Calculated density of states near the Fermi level, Fermi velocity and mean nearest-neighbour distance across crystals of space group I-4m2

The table lists the density of states near the Fermi level, Fermi velocity and mean nearest-neighbour distance of 9 crystals of space group I-4m2, which we calculate with PBE in CP2K. The mean atomic mass does not come from the calculations but follows from the formula.

```
crystal	mean atomic mass (u)	DOS within 0.2 eV of the Fermi level (states/eV per atom)	mean Fermi velocity (×10⁵ m/s)	mean nearest-neighbour distance (Å)
GaIn	92.3	0.520	12.61	2.9370
GeSn	95.7	0.459	11.94	2.8884
GaSi	48.9	0.443	11.31	2.6026
GaGe	71.2	0.481	10.70	2.6944
SnBi	163.8	0.541	10.51	3.2237
GaPb	138.5	0.604	10.15	2.9861
PdSiGe	69.0	0.531	7.26	2.6416
NbAl2Ru	62.0	0.534	3.73	2.7776
NbAl2Ir	84.8	0.649	3.29	2.7471
```

Crystals with a higher mean atomic mass mostly have a larger mean nearest-neighbour distance as well. An exception is GaGe, whose mean atomic mass of 71.2 u is higher than that of NbAl2Ru (62.0 u), while its mean nearest-neighbour distance, 2.6944 Å, is smaller than that of NbAl2Ru, 2.7776 Å. Of all entries, SnBi has the largest mean nearest-neighbour distance, at 3.2237 Å, and GaSi has the smallest, at 2.6026 Å.